The table below lists the formation energy, lattice parameter a and density of states near the Fermi level of 6 crystals of the NiAs type that contain tellurium, all calculated with PBE in SIESTA 5.4.2.

```
crystal  formation energy (eV/atom)  a (Å)  DOS within 0.2 eV of the Fermi level (states/eV per atom)
YTe                           −1.37   4.21                                                       0.77
LuTe                          −1.11   4.07                                                       0.82
ScTe                          −1.20   4.13                                                       0.83
LaTe                          −1.52   4.44                                                       0.74
PdTe                          −0.33   4.24                                                       0.51
BeTe                           0.17   3.86                                                       0.12
```

No crystal in the table exceeds the formation energy of BeTe, at 0.17 eV/atom, and none falls below that of LaTe, at −1.52 eV/atom. There is a clear tendency here for a larger lattice parameter a to come with a lower formation energy. Compare PdTe with ScTe. PdTe has a larger lattice parameter a, 4.24 Å against 4.13 Å, and still its formation energy, at −0.33 eV/atom, is higher than that of ScTe, at −1.20 eV/atom. Swap one element for the next one down its group, and the formation energy goes down every time: ScTe −1.20 eV/atom, YTe −1.37 eV/atom, LaTe −1.52 eV/atom.